Crystals of space group I-42m: volume per atom and formation energy

Here are calculated volume per atom and formation energy for 8 crystals of space group I-42m. The calculations were done with PBEsol in GPAW 26.7.0.

```
crystal     volume per atom (Å³)  formation energy (eV/atom)
NaAg2SbTe4                  34.1                       -0.12
In4GeSb2Se                  31.7                       -0.13
Ga4GeSb2Se                  26.2                       -0.18
Al4GeSb2Se                  26.4                       -0.19
GaInCu2S4                   19.6                       -0.57
ZnGa2S4                     20.5                       -0.75
CaRu2PbO6                   11.6                       -1.43
KScNb2O6                    11.9                       -2.63
```

- Formation energy ranges from -2.63 eV/atom for KScNb2O6 up to -0.12 eV/atom for NaAg2SbTe4.
- As a rule, the larger the volume per atom, the higher the formation energy, although the trend is not strict.
- One case against the trend: for Al4GeSb2Se the volume per atom is 26.4 Å³ and the formation energy is -0.19 eV/atom, for Ga4GeSb2Se the volume per atom is 26.2 Å³ and the formation energy is -0.18 eV/atom. The larger volume per atom here comes with the lower formation energy.